Calculations with vdW-DF-cx in SIESTA gave the lattice parameter a, formation energy and band gap of 16 crystals of space group R3m that contain tellurium. The table below shows the results. The column for mean atomic mass is taken from the formula of each crystal. It is not a calculated result.

| crystal | a (Å) | mean atomic mass (u) | formation energy (eV/atom) | band gap (eV) |
|---|---|---|---|---|
| SnBiSbTe4 | 4.41 | 137.1 | −0.232 | 0.251 |
| GeSb2Te3Se | 4.24 | 111.1 | −0.152 | 0.310 |
| Mg2Zn3Te4Se | 4.34 | 83.4 | −0.543 | 0.819 |
| Ge2BiSbTe5 | 4.28 | 123.8 | −0.139 | 0.242 |
| Mg2Cd3Te4Se | 4.53 | 97.5 | −0.546 | 0.710 |
| Be3HgTe2S2 | 3.90 | 68.4 | −0.423 | 0.986 |
| Ga2Ge3Te6 | 4.13 | 102.1 | −0.170 | 0.000 |
| In3SbTe6 | 4.32 | 123.2 | −0.240 | 0.000 |
| Mg2Hg3Te4Se | 4.54 | 124.0 | −0.441 | 0.000 |
| ZnBe3Te2S2 | 3.82 | 51.5 | −0.584 | 1.945 |
| CaZnTeSe | 4.44 | 78.0 | −1.016 | 1.764 |
| Sc2SnTe4 | 4.13 | 102.7 | −0.954 | 0.000 |
| Bi3SbTe6 | 4.41 | 151.4 | −0.215 | 0.237 |
| Ga3SbTe6 | 4.14 | 109.7 | −0.177 | 0.000 |
| MgZnTeSe | 4.29 | 74.1 | −0.778 | 1.745 |
| Be3CdTe2S2 | 3.89 | 57.3 | −0.518 | 1.618 |

The band gap and the mean atomic mass tend to move in opposite directions. A larger band gap usually goes with a lower mean atomic mass. SnBiSbTe4 and Ga2Ge3Te6 are an exception. SnBiSbTe4 has the larger band gap (0.251 eV against 0.000 eV). Yet its mean atomic mass is higher, at 137.1 u against 102.1 u.

Calculations of this kind do not show whether all of these crystals can be made. Some of them exist only on paper.